## Films that contain oxygen: electron affinity, mean nearest-neighbour distance, minimum direct gap and ionisation energy

For 10 films that contain oxygen, the electron affinity, mean nearest-neighbour distance, minimum direct gap and ionisation energy were calculated with PBEsol, using the unnamed code. The results are collected in the table that follows.

```
crystal	crystal structure	film	electron affinity (eV)	mean nearest-neighbour distance (Å)	minimum direct gap (eV)	ionisation energy (eV)
RbReO4(001)	I4_1/a	13.0 Å	3.250	1.928	4.29	7.540
ThZrTiO6(010)	Cm	5.8 Å	2.832	1.948	3.23	6.045
La2ScInO6(010)	P2_1/c	11.3 Å	2.740	2.137	2.79	5.532
Li3AlGa2O6(010)	Cm	4.6 Å	3.796	1.769	2.56	6.249
SiO2(10-11)	–	14 Å, O at the surface	4.748	1.597	2.25	6.996
SrSnO3(001)	Pnma	5.7 Å	2.984	2.082	2.09	5.071
Mg2ZnCdO4(11-20)	P3m1	6.7 Å	4.068	1.939	1.63	5.699
Si6SeO11(10-11)	–	14 Å, Se at the surface	4.712	1.671	1.37	6.074
Si6SO11(10-11)	–	14 Å, S at the surface	5.224	1.646	1.26	6.473
SnO2(101)	rutile	13.3 Å	6.533	2.038	0.76	7.291
```

The spread in electron affinity is bounded by La2ScInO6(010), at 2.740 eV, and SnO2(101), at 6.533 eV. Crystals with a larger minimum direct gap tend, on the whole, to have a smaller electron affinity. One departure from the rule concerns RbReO4(001) and La2ScInO6(010). Although RbReO4(001) has the larger minimum direct gap (4.29 eV, compared with 2.79 eV), its electron affinity of 3.250 eV is larger than the 2.740 eV of La2ScInO6(010). Averaged over the 3 crystals that contain silicon, the electron affinity is 4.895 eV. For the remainder, the average is 3.743 eV.